Point defects in crystals that contain silicon and their outward shift of the neighbours, maximum shift of a host atom and density of states near the Fermi level

The table lists the outward shift of the neighbours, maximum shift of a host atom and density of states near the Fermi level of 10 point defects in crystals that contain silicon. All values were calculated with PBEsol in the unnamed code.

| crystal | crystal structure | defect | mean outward shift of neighbours (Å) | max. shift of a host atom (Å) | DOS within 0.4 eV of the Fermi level (states/eV per atom) |
|---|---|---|---|---|---|
| Si2GeSnC2 | I-4m2 | Ge-on-Si antisite, cell of 30 atoms | 0.089 | 0.090 | 0.16 |
| Pd6Si2Ge | P3 | Si vacancy (site 1 of 2), cell of 26 atoms | 0.051 | 0.284 | 0.35 |
| TaWSi4 | Cmmm | Si-on-W antisite, cell of 36 atoms | 0.049 | 0.054 | 0.25 |
| ZrTi3Si8 | Amm2 | Ti-on-Si antisite (next to 4 Si, 2 Ti and 2 Zr), cell of 36 atoms | 0.044 | 0.132 | 0.38 |
| ThFe2SiC | Cmcm | Th vacancy, cell of 29 atoms | 0.025 | 0.229 | 0.85 |
| Ta5Si3 | P6_3/mcm | Si vacancy, cell of 31 atoms | -0.005 | 0.253 | 0.63 |
| NbW2Si6 | C222 | W-on-Nb antisite, cell of 36 atoms | -0.008 | 0.016 | 0.21 |
| Hf2SiGeTe2 | P-4m2 | Si-on-Te antisite, cell of 24 atoms | -0.037 | 0.064 | 0.25 |
| ThIr2Si2 | P4/nmm | Ir vacancy (4-fold site), cell of 29 atoms | -0.060 | 0.090 | 0.54 |
| CaAl8Au4Si | P4mm | Au vacancy (site 3 of 4), cell of 27 atoms | -0.132 | 0.142 | 0.30 |

- The maximum shift of a host atom ranges from 0.016 Å for the W-on-Nb antisite in NbW2Si6 to 0.284 Å for the Si vacancy in Pd6Si2Ge.
- The density of states near the Fermi level and the maximum shift of a host atom tend to rise together. A higher density of states near the Fermi level mostly goes with a larger maximum shift of a host atom.
- The tendency does not hold for the Si-on-W antisite in TaWSi4 and the Ge-on-Si antisite in Si2GeSnC2. The density of states near the Fermi level of the Si-on-W antisite in TaWSi4 is higher (0.25 states/eV per atom, against 0.16 states/eV per atom for the Ge-on-Si antisite in Si2GeSnC2). Its maximum shift of a host atom is smaller (0.054 Å, against 0.090 Å).